This table holds calculated formation energy and lattice parameter c for 10 crystals of the CdI2 type. The method is PET-OMat-S, the program UPET.

| crystal | formation energy (eV/atom) | c (Å) |
|---|---|---|
| TaW2 | -0.08 | 2.80 |
| Ga2Cu | -0.01 | 6.03 |
| In2Cu | 0.10 | 6.57 |
| BaSi2 | -0.34 | 5.36 |
| Al2Co | -0.22 | 6.09 |
| AgW2 | 0.56 | 2.66 |
| Al2Cu | -0.10 | 6.22 |
| Nb2B | -0.31 | 5.04 |
| NiIr2 | 0.02 | 6.38 |
| Pt2Rh | -0.01 | 6.78 |

No clear link between formation energy and lattice parameter c appears in these data.